## Table of volume per atom and formation energy for crystals of four elements

Each of the 10 crystals of four elements in this table has its volume per atom and formation energy given, calculated with SevenNet-l3i5 in SevenNet.

```
crystal             volume per atom (Å³)  formation energy (eV/atom)
Ga5InSbAs5 (P3m1)                  25.76                       -0.26
CdPbSeS (P4/mmm)                   25.64                       -0.46
CeCu2SiGe (I4mm)                   16.92                       -0.54
HfSi3Ge2C2 (Pm)                    16.37                       -0.01
LaZrNO2 (Pmma)                     14.81                       -2.59
Zr3TiS2O6 (Pm)                     14.79                       -2.68
ZnPbSb4O12 (P-31m)                 13.70                       -1.40
Hf2Si2SO7 (Cm)                     12.60                       -2.78
ScGaCu2O4 (P-3m1)                  12.18                       -1.83
LuYAl6O12 (P1)                     11.22                       -3.07
```

The volume per atom ranges from 11.22 Å³ for LuYAl6O12 up to 25.76 Å³ for Ga5InSbAs5. Crystals with a higher formation energy mostly have a larger volume per atom too. CdPbSeS and HfSi3Ge2C2 are one counterexample. The formation energy of HfSi3Ge2C2 (-0.01 eV/atom) is higher than that of CdPbSeS (-0.46 eV/atom), but the volume per atom of HfSi3Ge2C2 (16.37 Å³) is smaller than that of CdPbSeS (25.64 Å³). Averaged over the 6 crystals that contain oxygen, the volume per atom is 13.22 Å³. Over the remaining ones it is 21.17 Å³.